Table of lattice parameter a and density for crystals of space group P4/nmm that contain germanium

Listed are 13 crystals of space group P4/nmm that contain germanium with their lattice parameter a and density, as calculated with LDA in VASP 6.6.1.

```
crystal    a (Å)  density (g/cm³)
Be2Ge2Pb    4.05              7.6
CaBe2Ge2    3.94              4.5
ZrPtGe2     3.85             10.7
Be2CdGe2    3.83              6.2
ZrAgGe2     3.83              8.3
ZrNiGe2     3.77              7.9
ZrCuGe2     3.75              7.9
ZrCoGe2     3.75              8.0
TaWGe       3.71             15.2
LiBe2Ge2    3.70              4.1
LiBe2SiGe   3.68              3.1
Cu2Ge       3.64              8.5
TaVGe       3.55             11.5
```

TaVGe has the smallest lattice parameter a (3.55 Å), and Be2Ge2Pb the largest (4.05 Å). Here lattice parameter a gives no clear indication of density. The lattice parameter a of TaWGe (3.71 Å) is close to that of LiBe2Ge2 (3.70 Å), while the density is 15.2 g/cm³ and 4.1 g/cm³ respectively.